### Calculated net spin moments per atom of crystals of four elements

Below are the net spin moments per atom of 13 crystals of four elements. These were computed, not measured. We used WC as run in FLEUR MaX-R8.1. The geometries came from an earlier relaxation with PBE. No calculation was needed for the mean atomic mass. The formula fixed it.

```
crystal       structure  net moment per atom (μB)  mean atomic mass (u)
Ba2LaIrO6         Fm-3m                      0.20                    70
Ba2CdOsO6         Fm-3m                      0.20                    67
Li2NbOsO6            R3                      0.21                    39
VCo3NiMo             C2                      0.26                    64
TiCoCuRu           P4mm                      0.27                    68
GaInCo2Cu2        P-6m2                      0.33                    72
InCoAu2Bi          P3m1                      0.35                   155
ScCrAu2O4         P-3m1                      0.38                    69
FeCu2SnS4         I-42m                      0.49                    54
Cr3Ga2Fe3C2       P-4m2                      0.69                    49
MnCoPd3Pt3        P-4m2                      0.96                   127
EuFe2AsP           I4mm                      1.36                    74
Fe4Co3Ni3Pd2       P321                      1.55                    66
```

Mean atomic mass and net spin moment per atom showed no clear relation in this table.